We calculated the mean nearest-neighbour distance, density and formation energy of 9 crystals that contain palladium with PET-OMAD-S. The calculations were run in UPET, and the results are collected in the table below.

| crystal | mean nearest-neighbour distance (Å) | density (g/cm³) | formation energy (eV/atom) |
|---|---|---|---|
| Y4Pd4SiBi (P4/m) | 2.79 | 8.1 | -0.871 |
| In2PdPt (C2/m) | 2.78 | 12.4 | -0.339 |
| PdPtSiGe (Pmn2_1) | 2.47 | 10.9 | -0.600 |
| Pd3Ir (Cu3Au type) | 2.73 | 14.8 | 0.133 |
| Mg4Ag3PdSb4 (P-43m) | 2.74 | 6.4 | -0.348 |
| PdTe (rock salt) | 2.76 | 9.3 | -0.256 |
| MgZnPd2 (Heusler) | 2.66 | 8.7 | -0.642 |
| AuPd3 (R-3m) | 2.75 | 14.2 | -0.019 |
| Li2PdBr4 (P4/mmm) | 2.60 | 4.2 | -1.016 |

Knowing the formation energy of a crystal here tells one little about its mean nearest-neighbour distance. The largest mean nearest-neighbour distance in the table belongs to Y4Pd4SiBi (2.79 Å). The smallest mean nearest-neighbour distance belongs to PdPtSiGe (2.47 Å).

These results do not tell us whether every crystal here can be made. A few of them exist only on paper.